Crystals of three elements: band gaps

For 6 crystals of three elements we calculated the band gaps with PBE0@PBE, using GPAW, and the results are collected in the following table. Before these calculations, the structures were relaxed with a different method, r2SCAN+D3(BJ). The column with the mean atomic mass needs no calculation, since the formula fixes it.

```
crystal           band gap (eV)  mean atomic mass (u)
Ga4Te3Se (P-6m2)           1.09                 92.58
ZrPtS4 (P2/m)              1.99                 69.09
WMoS4 (P-6m2)              2.08                 68.01
WMoS4 (Pmmn)               2.10                 68.01
AgNO2 (Imm2)               3.49                 38.47
CaH2O2 (P-3m1)             6.92                 14.82
```

The band gap spans from 1.09 eV for Ga4Te3Se to 6.92 eV for CaH2O2. Crystals with a higher mean atomic mass mostly have a smaller band gap.